# Calculated electron affinity and ionisation energy for films that contain silicon

Collected here are 9 films that contain silicon together with their electron affinity and ionisation energy, as calculated in CP2K with PBE. Before these calculations, the structures were relaxed with PBEsol, which is not the method used for the values themselves.

```json
[
  {"crystal": "Si2GeSn(11-20)", "crystal structure": "P3m1", "film": "6.1 Å, H-capped", "electron affinity (eV)": 2.9, "ionisation energy (eV)": 4.84},
  {"crystal": "Si3Ge(11-20)", "crystal structure": "R3m", "film": "9.7 Å, H-capped", "electron affinity (eV)": 3.5, "ionisation energy (eV)": 4.63},
  {"crystal": "SnSiO4(100)", "crystal structure": "Pmn2_1", "film": "4.4 Å", "electron affinity (eV)": 6.9, "ionisation energy (eV)": 6.98},
  {"crystal": "Ge2SiN4(010)", "crystal structure": "P2_1/m", "film": "4.5 Å", "electron affinity (eV)": 5.5, "ionisation energy (eV)": 6.02},
  {"crystal": "SiGe2(11-20)", "crystal structure": "P3m1", "film": "7.9 Å, H-capped", "electron affinity (eV)": 3.3, "ionisation energy (eV)": 4.52},
  {"crystal": "Si3GeBr(010)", "crystal structure": "–", "film": "13 Å, H-capped, Br at the surface", "electron affinity (eV)": 4.7, "ionisation energy (eV)": 5.32},
  {"crystal": "ZrSiC2(10-10)", "crystal structure": "P6_3mc", "film": "11.4 Å", "electron affinity (eV)": 3.0, "ionisation energy (eV)": 3.04},
  {"crystal": "SrCaSi(010)", "crystal structure": "Pnma", "film": "7.3 Å", "electron affinity (eV)": 2.8, "ionisation energy (eV)": 2.95},
  {"crystal": "LaNbSi2O8(100)", "crystal structure": "I-4m2", "film": "10.3 Å", "electron affinity (eV)": 4.6, "ionisation energy (eV)": 7.02}
]
```

The ionisation energy and the electron affinity largely go together: a higher ionisation energy usually comes with a larger electron affinity. Si2GeSn(11-20) and SiGe2(11-20) provide a counterexample. The ionisation energy of Si2GeSn(11-20) is higher (4.84 eV against 4.52 eV), but the electron affinity of Si2GeSn(11-20) is smaller (2.9 eV against 3.3 eV). Among these crystals, SrCaSi(010) has the lowest ionisation energy, 2.95 eV, and LaNbSi2O8(100) the highest, 7.02 eV.